The bulk modulus and formation energy of 20 crystals of four elements follow, all computed in SevenNet 0.13.0 with SevenNet-0+D3(BJ).

| crystal | structure | bulk modulus (GPa) | formation energy (eV/atom) |
|---|---|---|---|
| Sr2ZrHfO6 | Pmm2 | 155.6 | -3.3963 |
| Mg2ZrTi3O10 | Cm | 155.5 | -3.0894 |
| BaZrI2O2 | P4mm | 34.9 | -2.5027 |
| CaMgCd2Cl8 | P2/m | 21.1 | -1.7772 |
| NaPH4O5 | P2_1/m | 38.4 | -1.6910 |
| BaSrTl4O4 | P2/m | 33.9 | -1.4945 |
| SbI3Cl2F6 | P-1 | 8.6 | -1.3837 |
| BaCaW2S8 | I-4 | 39.5 | -1.1169 |
| ScSbTeSe2 | R3m | 42.4 | -0.8841 |
| Bi2S2ICl | Pmn2_1 | 22.3 | -0.7363 |
| GaInSeS2 | Cmc2_1 | 32.5 | -0.6834 |
| Al4TeSeS2 | R3m | 24.3 | -0.6361 |
| Cd2HgSeS2 | Imm2 | 53.6 | -0.4910 |
| In2CuAgS4 | Ama2 | 57.9 | -0.4703 |
| GaIn3TeSe3 | Cm | 28.1 | -0.4554 |
| Ga3InTe2Se2 | P3m1 | 25.1 | -0.4084 |
| Bi4Te4SeS | P2/m | 40.6 | -0.3361 |
| AlGaBP3 | Pm | 97.8 | -0.2987 |
| AlGaSbP | I2_12_12_1 | 67.3 | -0.2477 |
| Si3Ge3As2P4 | Cm | 45.4 | -0.0733 |

The bulk modulus ranges from 8.6 GPa for SbI3Cl2F6 to 155.6 GPa for Sr2ZrHfO6. Sorted by formation energy, the crystals show no clear pattern in bulk modulus. The mean bulk modulus is 115.3 GPa for the 3 crystals that contain zirconium and 39.9 GPa for all others.